### Table of Fermi velocity and minimum optical phonon frequency for crystals of space group I4/mmm

Here we collect 15 crystals of space group I4/mmm. For each, the Fermi velocity and minimum optical phonon frequency were calculated with PBEsol, using SIESTA 5.4.2.

```
crystal,mean Fermi velocity (×10⁵ m/s),min. optical phonon at Γ (cm⁻¹)
NiW2,2.112,119
Cr2Al,2.749,213
NbAl3,2.913,173
TaAl2Pt,3.598,101
Al3W,3.666,188
TaGa3,3.688,98
TiNbAl2,3.928,165
Nb2Ru,4.078,148
Hf2Pd,4.796,115
YAu2,6.489,90
InNi2Cu,6.548,141
Ag3Pt,9.175,117
YC2,9.596,345
LuC2,10.416,341
CuAg3,12.865,115
```

The highest minimum optical phonon frequency in the table belongs to YC2 (345 cm⁻¹). The lowest minimum optical phonon frequency belongs to YAu2 (90 cm⁻¹). For this set of crystals, the Fermi velocity and the minimum optical phonon frequency vary without any clear link between them.